# Calculated volume per atom, Fermi velocity and formation energy for crystals of three elements

This table lists volume per atom, Fermi velocity and formation energy for 7 crystals of three elements, all calculated with PW91 in GPAW.

\begin{tabular}{lrrr}
\hline
crystal & volume per atom (Å³) & mean Fermi velocity (×10⁵ m/s) & formation energy (eV/atom) \\
\hline
InAuTe2 (R3m) & 34.48 & 3.980 & -0.2307 \\
Cr2SeS (P3m1) & 22.59 & 2.865 & -0.2848 \\
ZrTaGe2 (P4/mmm) & 19.20 & 4.448 & -0.3251 \\
MnRh2Sn (Heusler) & 15.65 & 4.201 & -0.3887 \\
CuRh2Sn (Heusler) & 15.11 & 5.077 & -0.3243 \\
TiAlNi2 (Heusler) & 12.81 & 3.071 & -0.6328 \\
Ni2RuGe (Heusler) & 12.55 & 1.727 & 0.1035 \\
\hline
\end{tabular}

If you try to line up Fermi velocity against volume per atom here, no pattern really shows up. InAuTe2 has the largest volume per atom here, 34.48 Å³. At the other end is Ni2RuGe, with 12.55 Å³.

PW91 usually gives volumes slightly larger than measured, so its densities come out slightly too low.